### Table of mean nearest-neighbour distance and density of states near the Fermi level for crystals that contain indium

For 11 crystals that contain indium, we worked out the mean nearest-neighbour distance and density of states near the Fermi level. The method was PBEsol, and the program was VASP. The table shows the values.

| crystal | mean nearest-neighbour distance (Å) | DOS within 0.2 eV of the Fermi level (states/eV per atom) |
|---|---|---|
| In2Cd (I4/mmm) | 3.163 | 0.42 |
| YbInAu2 (Heusler) | 2.957 | 0.38 |
| NaInSi (P4/nmm) | 2.870 | 0.16 |
| InAu2Sn2Pb (R3m) | 2.859 | 0.36 |
| InPd (R-3m) | 2.775 | 0.36 |
| In3NiAu2 (P3m1) | 2.677 | 0.37 |
| In3SbN2 (Imm2) | 2.285 | 0.21 |
| Al2InAs2N (Imm2) | 2.256 | 0.07 |
| Ga3InN4 (Pm-3m) | 2.180 | 0.07 |
| InAuO (Cmme) | 2.119 | 0.09 |
| InPN2 (P3m1) | 1.802 | 0.23 |

In most cases, a higher density of states near the Fermi level goes with a larger mean nearest-neighbour distance. There may be exceptions. Compare In3NiAu2 with NaInSi. The density of states near the Fermi level is higher for In3NiAu2 (0.37 states/eV per atom) than for NaInSi (0.16 states/eV per atom). But the mean nearest-neighbour distance of In3NiAu2 (2.677 Å) is smaller than that of NaInSi (2.870 Å). The largest mean nearest-neighbour distance belongs to In2Cd, with 3.163 Å. The smallest mean nearest-neighbour distance belongs to InPN2, with 1.802 Å.